Net spin moment per atom, degree of spin polarisation near the Fermi level and density of states near the Fermi level of crystals that contain oxygen

For 7 crystals that contain oxygen, the net spin moment per atom, degree of spin polarisation near the Fermi level and density of states near the Fermi level were calculated with BLYP, using Quantum ESPRESSO, and the results are collected in the following table. The calculations use structures that had previously been relaxed with PBEsol. The mean atomic mass is included for reference. It is derived from the formula, not from the calculations.

```
crystal                    net moment per atom (μB)  degree of spin polarisation (%)  mean atomic mass (u)  DOS within 0.2 eV of the Fermi level (states/eV per atom)
Ba2TaRuO6 (Fm-3m)                               0.1                             85.2                 65.27                                                      0.352
YTiAl2O6 (P4/mmm)                               0.1                             99.9                 28.67                                                      0.189
CoNiSb2O6 (P4mm)                                0.1                             16.8                 45.71                                                      0.420
CoNiBi2O6 (P4mm)                                0.1                             36.7                 63.16                                                      0.395
VO2 (rutile)                                    0.3                             89.9                 27.65                                                      0.502
FePbO3 (cubic perovskite)                       0.7                             19.7                 62.21                                                      0.259
BaFeO3 (cubic perovskite)                       0.7                             21.2                 48.23                                                      0.229
```

Sorting the crystals by density of states near the Fermi level gives no recognizable order in the net spin moment per atom. The density of states near the Fermi level is highest for VO2, at 0.502 states/eV per atom, and lowest for YTiAl2O6, at 0.189 states/eV per atom.